# Crystals with the wurtzite structure: calculated Poisson's ratio, estimated Vickers hardness, bulk modulus and lattice parameter a

For 9 crystals with the wurtzite structure, the Poisson's ratio, estimated Vickers hardness, bulk modulus and lattice parameter a were calculated with SevenNet-l3i5 in SevenNet 0.13.0 and are given in the table.

```
crystal,Poisson's ratio,estimated Vickers hardness (GPa),bulk modulus (GPa),a (Å)
GeSn,0.3648,2.50,56,4.35
InAs,0.3122,3.24,50,4.38
SiSn,0.2752,4.00,50,4.30
SiGe,0.2730,5.82,72,3.95
AlP,0.2939,6.16,85,3.89
InN,0.3238,7.62,126,3.59
GaN,0.2705,14.32,175,3.21
AlN,0.2567,17.34,198,3.13
BN,0.2059,41.93,380,2.55
```

The lattice parameter a ranges from 2.55 Å for BN to 4.38 Å for InAs. Crystals with a higher estimated Vickers hardness tend to have a smaller lattice parameter a. Compared with GeSn, InAs goes against the tendency. Its estimated Vickers hardness is higher (3.24 GPa against 2.50 GPa), but its lattice parameter a is larger (4.38 Å against 4.35 Å). The series BN 2.55 Å, AlN 3.13 Å, GaN 3.21 Å, InN 3.59 Å shows a lattice parameter a that rises with every step down the group.